# Calculated densities of states near the Fermi level of crystals of three elements

For 13 crystals of three elements, the densities of states near the Fermi level were obtained from r2SCAN calculations in VASP and are collected in the following table. The atomic positions and cell parameters had been optimized with rev-vdW-DF2 before these calculations were performed. The values of the mean atomic mass follow from the formula of each crystal and are not computed quantities.

| crystal | DOS within 0.2 eV of the Fermi level (states/eV per atom) | mean atomic mass (u) |
|---|---|---|
| GePb2C (P-6m2) | 0.8 | 124.8 |
| TiReSe4 (P-6m2) | 0.7 | 91.7 |
| PtMoTe4 (P2/m) | 0.6 | 133.6 |
| GeSn2C (P-6m2) | 0.6 | 80.5 |
| RuBiO3 (P4mm) | 0.5 | 71.6 |
| HfPdTe4 (P2/m) | 0.4 | 132.6 |
| PdSb2S6 (C2/m) | 0.3 | 60.3 |
| MnSnN2 (P3m1) | 0.2 | 50.4 |
| B2SbN (P3m1) | 0.2 | 39.3 |
| Si2GeC3 (P3m1) | 0.2 | 27.5 |
| Si5GeC4 (R3m) | 0.2 | 26.1 |
| B2SbN (C2/m) | 0.1 | 39.3 |
| AlAuH4 (Cmmm) | 0.0 | 38.0 |

Among the crystals considered, GePb2C has the highest density of states near the Fermi level, at 0.8 states/eV per atom, while the lowest density of states near the Fermi level, 0.0 states/eV per atom, is obtained for AlAuH4. Crystals with a higher density of states near the Fermi level tend to have a higher mean atomic mass as well. This tendency does not hold for GeSn2C and HfPdTe4. Although GeSn2C has the higher density of states near the Fermi level of the two (0.6 states/eV per atom against 0.4 states/eV per atom), its mean atomic mass, 80.5 u, is lower than that of HfPdTe4, 132.6 u. The mean density of states near the Fermi level amounts to 0.2 states/eV per atom for the 3 crystals that contain nitrogen and to 0.4 states/eV per atom for the others.